# Density and volume per atom computed for crystals that contain titanium

This table lists the density and volume per atom of 9 crystals that contain titanium, calculated with MACE-MPA-0 in MACE. Unlike the other columns, the mean atomic mass is obtained from the formula alone.

| crystal | structure | density (g/cm³) | volume per atom (Å³) | mean atomic mass (u) |
|---|---|---|---|---|
| TiNbPb2O6 | Pmm2 | 7.902 | 13.68 | 65.12 |
| HfTiSiC | R3m | 7.698 | 14.37 | 66.61 |
| HfTiO4 | Pnc2 | 6.949 | 11.56 | 48.39 |
| TiNb | Pmmn | 6.606 | 17.69 | 70.39 |
| HfTi2GeO8 | P422 | 6.568 | 10.00 | 39.57 |
| Zr5TiV2C4N4 | P2/m | 6.505 | 11.33 | 44.37 |
| HfTi3Si4 | P2_1/m | 5.859 | 15.39 | 54.30 |
| Ti2CoNiSi2 | P2_1/m | 5.655 | 13.19 | 44.92 |
| ScTi2AgO6 | I-42m | 5.157 | 11.09 | 34.46 |

Of the crystals listed, TiNb has the largest volume per atom (17.69 Å³) and HfTi2GeO8 the smallest (10.00 Å³). In general, a larger volume per atom is accompanied by a higher mean atomic mass, with some exceptions. One case that departs from this is HfTi3Si4, whose volume per atom of 15.39 Å³ exceeds the 13.68 Å³ of TiNbPb2O6, while its mean atomic mass of 54.30 u is lower than the 65.12 u of TiNbPb2O6. Users should be aware that some crystals in this set exist only on paper, and that calculations of this kind do not show whether every crystal can be made.